Sheets that contain selenium: electron affinity, minimum direct gap and ionisation energy

The electron affinity, minimum direct gap and ionisation energy of 6 sheets that contain selenium fill the table below. None of these numbers is measured. GPAW computes them all with LDA. The atomic positions and cell shapes are relaxed beforehand with PBE+D3(BJ).

```
crystal,form,electron affinity (eV),minimum direct gap (eV),ionisation energy (eV)
WSe2,2 layers,3.932,1.627,5.176
Y2Te2Se,"parallel, Te over Te",5.274,1.295,5.877
Bi4Se5S,2 layers,5.425,0.450,5.829
GeSn2Se6,2 layers,5.600,0.172,5.772
SnSe2,5 layers,5.636,0.706,6.032
HfSe2,2 layers,5.886,0.946,6.276
```

Where the electron affinity is larger, the ionisation energy tends to be higher too. With an electron affinity of 5.600 eV, GeSn2Se6 outranks Y2Te2Se at 5.274 eV. Its ionisation energy, however, comes out lower: 5.772 eV for GeSn2Se6 against 5.877 eV for Y2Te2Se. The ionisation energy ranges from 5.176 eV for WSe2 up to 6.276 eV for HfSe2.